**Screening of crystals that contain phosphorus: densities of states near the Fermi level**

Listed below are the densities of states near the Fermi level of 14 crystals that contain phosphorus, as obtained from calculations at the WC level with SIESTA 5.4.2. The crystal structures used in these calculations had previously been relaxed with r2SCAN. The mean atomic mass given in the table is not a calculated quantity. It follows directly from the chemical formula.

```
crystal     structure  DOS within 0.2 eV of the Fermi level (states/eV per atom)  mean atomic mass (u)
Mo3P2          P4/mbm                                                       0.78                  70.0
TaNbP2           R-3m                                                       0.74                  84.0
GaNi7P2        I4/mmm                                                       0.53                  54.3
Nb2PC        P6_3/mmc                                                       0.32                  57.2
Nb2AsP           Imm2                                                       0.19                  72.9
Cs2CuPBr6      P4/mmm                                                       0.16                  84.0
Cs2AgPBr6      P4/mmm                                                       0.15                  88.4
TaNbAsP          Imm2                                                       0.15                  94.9
Cs2AuPBr6      P4/mmm                                                       0.14                  97.3
AlB3As2P2         R3m                                                       0.13                  33.9
Cs2HgPBr6      P4/mmm                                                       0.13                  97.7
Ca2LaPC          P4mm                                                       0.09                  52.4
GaIn4Bi2P3       Imm2                                                       0.09                 104.0
InBP2           P-4m2                                                       0.07                  46.9
```

The data do not indicate a systematic dependence of the density of states near the Fermi level on the mean atomic mass. Among the crystals in the table, Mo3P2 has the highest density of states near the Fermi level, at 0.78 states/eV per atom, and InBP2 has the lowest density of states near the Fermi level, at 0.07 states/eV per atom. In the sequence Cs2CuPBr6 0.16 states/eV per atom, Cs2AgPBr6 0.15 states/eV per atom, Cs2AuPBr6 0.14 states/eV per atom, only one element changes, descending one group of the periodic table, and each step lowers the density of states near the Fermi level.